Using PBEsol in CP2K, we calculated the net spin moment per atom and density of states near the Fermi level of 14 crystals of space group P4/mmm, and the results are listed below. For the record, r2SCAN was used to relax the crystal structures before these values were calculated. The mean atomic mass is not a calculated result. It follows directly from the formula.

| crystal | net moment per atom (μB) | DOS within 0.2 eV of the Fermi level (states/eV per atom) | mean atomic mass (u) |
|---|---|---|---|
| CrSO6 | 0.091 | 0.7 | 23 |
| La2AlFeO6 | 0.425 | 0.3 | 46 |
| BaYFe2O5 | 0.883 | 0.4 | 46 |
| Ca2IrSnO6 | 0.000 | 0.4 | 49 |
| Sr2RuSnO6 | 0.000 | 0.5 | 49 |
| La2AlRuO6 | 0.077 | 0.3 | 50 |
| Ba2TiRuO6 | 0.000 | 0.4 | 52 |
| HfNbV2N4 | 0.316 | 0.7 | 54 |
| Ba2ZrRuO6 | 0.000 | 0.5 | 56 |
| Ba2TaFeO6 | 0.432 | 0.2 | 61 |
| TaVN2 | 0.303 | 0.7 | 65 |
| Ba2HfRuO6 | 0.185 | 0.3 | 65 |
| ScRuBi2O6 | 0.000 | 0.5 | 66 |
| MnFe2CoPt2 | 2.076 | 0.5 | 103 |

On average, the net spin moment per atom is 0.954 μB for the 4 crystals that contain iron, and 0.097 μB for the others. No clear pattern connects density of states near the Fermi level with net spin moment per atom across the table.